### Films with (100) faces that contain oxygen: electron affinity and band gap

I calculated the electron affinity and band gap of 7 films with (100) faces that contain oxygen with r2SCAN in the unnamed plane-wave code, and the results are in the table below.

```
crystal       crystal structure    film  electron affinity (eV)  band gap (eV)
ScTaO4(100)                Cmmm  10.0 Å                     6.0          0.592
Li2SO4(100)              P2_1/c   8.1 Å                     0.8          6.694
ZrHfO4(100)                P2_1  15.3 Å                     3.5          4.018
HfO2(100)                P2_1/c  10.0 Å                     3.3          4.205
SrCu2O3(100)               Cmmm   7.8 Å                     4.2          0.148
Hf2N2O(100)                C2/m   4.4 Å                     3.1          1.944
SiGeO4(100)                C2/m   4.4 Å                     6.2          0.495
```

Of all the crystals here, SiGeO4(100) has the largest electron affinity (6.2 eV), while Li2SO4(100) has the smallest (0.8 eV). Crystals with a larger electron affinity mostly have a smaller band gap. ScTaO4(100) and SrCu2O3(100) go against this. The electron affinity of ScTaO4(100) is larger (6.0 eV against 4.2 eV), but its band gap is larger than that of SrCu2O3(100) (0.592 eV against 0.148 eV).